## Calculated density of states at the Fermi level and net spin moment per atom of crystals that contain iron

I calculated the density of states at the Fermi level and net spin moment per atom of 6 crystals that contain iron with r2SCAN+rVV10, using VASP 6.6.1, and the values are collected below. Before these calculations, the structures were relaxed with PBEsol.

```
crystal           DOS at the Fermi level (states/eV per atom)  net moment per atom (μB)
Fe2CoNi (P4/mmm)                                        0.911                      1.97
LaFe2BiO6 (R3)                                          0.476                      0.60
TiFe2BiO6 (R3)                                          0.525                      0.90
AlFe2BiO6 (R3)                                          0.566                      0.60
ScFe2BiO6 (R3)                                          0.679                      0.70
Fe2CoPd (P4/mmm)                                        0.855                      1.98
```

Fe2CoNi has the highest density of states at the Fermi level in the table (0.911 states/eV per atom), and LaFe2BiO6 has the lowest density of states at the Fermi level (0.476 states/eV per atom). The net spin moment per atom and the density of states at the Fermi level tend to go together: a larger net spin moment per atom mostly comes with a higher density of states at the Fermi level. An exception to this tendency: TiFe2BiO6 has a net spin moment per atom of 0.90 μB, above the 0.60 μB of AlFe2BiO6, but its density of states at the Fermi level (0.525 states/eV per atom) is lower than that of AlFe2BiO6 (0.566 states/eV per atom).